Longitudinal speed of sound and bulk modulus of crystals of space group C2

The longitudinal speed of sound and bulk modulus shown below were computed for 12 crystals of space group C2 using PET-OMat-S in UPET.

```
crystal	longitudinal speed of sound (km/s)	bulk modulus (GPa)
TaNbN2	7.38	331.8
TaNbC2	6.46	252.9
TaVMo8Si3Ge3	6.29	215.3
Ta3Si5Ge	6.05	175.0
TaWSi2Ge2	5.40	174.3
W2Mo4Si3	4.84	146.6
Ti3TaSi4Ge4	6.30	134.7
Mg2Si2As3P	5.57	60.5
In2Cu2TeS3	4.17	57.3
In4SbAsP2	4.02	48.2
Cd2Ge2Bi3P	2.88	37.7
SiGe2SnS8	3.45	17.2
```

In terms of bulk modulus, the table spans from SiGe2SnS8, at 17.2 GPa, up to TaNbN2, at 331.8 GPa. Crystals with a higher longitudinal speed of sound tend to have a higher bulk modulus as well. Among the departures from this tendency is Ti3TaSi4Ge4. Its longitudinal speed of sound of 6.30 km/s exceeds the 6.05 km/s of Ta3Si5Ge, whereas its bulk modulus (134.7 GPa) is lower than the 175.0 GPa found for Ta3Si5Ge.